## Table of minimum direct gaps for crystals of two elements

We calculated minimum direct gaps for 12 crystals of two elements. The method was LAK. The program was VASP 6.6.1. The results are listed below. Before these calculations, all structures had been relaxed with PBE. The column of mean atomic mass comes from the chemical formula alone.

| crystal | structure | minimum direct gap (eV) | mean atomic mass (u) |
|---|---|---|---|
| SiO2 | P3_121 | 6.451 | 20.0 |
| MgO | rock salt | 5.553 | 20.2 |
| Li2O | Pn-3m | 3.627 | 10.0 |
| ZnS | P6_3mc | 3.086 | 48.7 |
| SnO2 | I4_1/amd | 2.426 | 50.2 |
| AlSb | zinc blende | 2.052 | 74.4 |
| WO3 | P2_1/c | 1.716 | 58.0 |
| AgF | rock salt | 1.573 | 63.4 |
| SiGe | Pm | 1.016 | 50.4 |
| Rh2S3 | R-3c | 0.992 | 60.4 |
| Zn3P2 | P4_2/nmc | 0.984 | 51.6 |
| Si3Sn | R-3m | 0.789 | 50.7 |

The minimum direct gap ranges from 0.789 eV for Si3Sn to 6.451 eV for SiO2. A larger minimum direct gap tends to go with a lower mean atomic mass. Compare AlSb with Si3Sn. The minimum direct gap of AlSb, 2.052 eV, is larger than the 0.789 eV of Si3Sn. The mean atomic mass of AlSb, 74.4 u, is higher than the 50.7 u of Si3Sn. This goes against the tendency. The mean minimum direct gap is 3.955 eV for the 5 crystals that contain oxygen. For the remaining crystals it is 1.499 eV.